## Minimum optical phonon frequency and minimum direct gap in crystals that contain scandium

This entry lists 9 crystals that contain scandium together with their minimum optical phonon frequency and minimum direct gap, which I obtained from LDA calculations in SIESTA.

| crystal | structure | min. optical phonon at Γ (cm⁻¹) | minimum direct gap (eV) |
|---|---|---|---|
| Sc2GaN3 | Immm | 124 | 1.64 |
| ScTaPb2O6 | P4/mmm | -114 | 1.81 |
| ScInO3 | P6_3/mmc | 70 | 2.41 |
| KScO2 | R-3m | 139 | 4.01 |
| ScPtSb | half-Heusler | 165 | 1.24 |
| Ba2ScTaO6 | P4/mmm | 26 | 1.00 |
| ScInN2 | P3m1 | 123 | 1.67 |
| ScZnGaO4 | R3m | 102 | 2.62 |
| ScInSe3 | P6_3/mmc | 33 | 0.15 |

KScO2 has the largest minimum direct gap in the table, 4.01 eV, and ScInSe3 the smallest, 0.15 eV. As far as I can tell, the minimum optical phonon frequency and the minimum direct gap vary independently in this table. The 5 crystals that contain oxygen have a mean minimum direct gap of 2.37 eV, the others one of 1.18 eV.

A negative value in this table of phonon frequencies stands for an imaginary frequency. I take that to mean the structure is not stable in this form.